**Defect formation energy and outward shift of the neighbours across germanium vacancies**

Below are 8 germanium vacancies with their defect formation energy and outward shift of the neighbours, all computed at the SevenNet-0+D3(BJ) level using SevenNet.

| crystal | crystal structure | defect | defect formation energy (eV) | mean outward shift of neighbours (Å) |
|---|---|---|---|---|
| SiGe3N4O2 | P1 | Ge vacancy (site 1 of 3), cell of 29 atoms | 9.750 | 0.0 |
| ZnGeAs2 | I-42d | Ge vacancy, cell of 31 atoms | 1.838 | -0.5 |
| Si3Ge3N8 | P3 | Ge vacancy (site 1 of 2), cell of 27 atoms | 8.751 | 0.0 |
| SiGeO4 | P2_1/c | Ge vacancy, cell of 35 atoms | 12.022 | 0.1 |
| TiGeO4 | I4_1/a | Ge vacancy, cell of 23 atoms | 10.522 | 0.3 |
| Si2Ge3SnN8 | Pm | Ge vacancy (site 2 of 3), cell of 27 atoms | 8.750 | 0.0 |
| Si2GeN4 | P2_1/m | Ge vacancy, cell of 27 atoms | 9.095 | 0.0 |
| Ge3N4 | P6_3/m | Ge vacancy, cell of 27 atoms | 8.298 | -0.1 |

Of all entries, the Ge vacancy in TiGeO4 has the largest outward shift of the neighbours, at 0.3 Å, and the Ge vacancy in ZnGeAs2 the smallest, at -0.5 Å. On the whole, entries whose outward shift of the neighbours is larger also show a higher defect formation energy. The Ge vacancy in TiGeO4 runs against this trend: its outward shift of the neighbours is larger than that of the Ge vacancy in SiGeO4 (0.3 Å against 0.1 Å), yet its defect formation energy, at 10.522 eV, is lower than the 12.022 eV of the Ge vacancy in SiGeO4. The 3 crystals that contain oxygen have a mean outward shift of the neighbours of 0.1 Å, the others -0.1 Å.

For the defect energies, atoms are exchanged with the pure elements, and every defect is neutral.